### Density of states near the Fermi level, outward shift of the neighbours and maximum shift of a host atom across a set of gallium vacancies

The table below lists the density of states near the Fermi level, outward shift of the neighbours and maximum shift of a host atom of 6 gallium vacancies, all calculated with PBE in Quantum ESPRESSO 7.5.

| crystal | crystal structure | defect | DOS within 0.4 eV of the Fermi level (states/eV per atom) | mean outward shift of neighbours (Å) | max. shift of a host atom (Å) |
|---|---|---|---|---|---|
| Al2Ga4PN5 | P3m1 | Ga vacancy (site 3 of 4), cell of 35 atoms | 0.066 | -0.29 | 0.47 |
| Li4Ga2PdPt | R3m | Ga vacancy (8-fold site), cell of 31 atoms | 0.353 | -0.18 | 0.71 |
| Ti4GaBiC2 | P-6m2 | Ga vacancy, cell of 31 atoms | 0.622 | 0.01 | 0.08 |
| GaMo3 | Pm-3n | Ga vacancy, cell of 31 atoms | 0.492 | -0.05 | 0.05 |
| GaPb3 | P6_3/mmc | Ga vacancy, cell of 23 atoms | 0.548 | 0.01 | 0.07 |
| AlGaNi2 | Heusler | Ga vacancy, cell of 31 atoms | 0.495 | -0.02 | 0.04 |

The density of states near the Fermi level is highest for the Ga vacancy in Ti4GaBiC2, at 0.622 states/eV per atom, and lowest for the Ga vacancy in Al2Ga4PN5, at 0.066 states/eV per atom. Compare the density of states near the Fermi level with the outward shift of the neighbours: where one is higher, the other is usually larger too.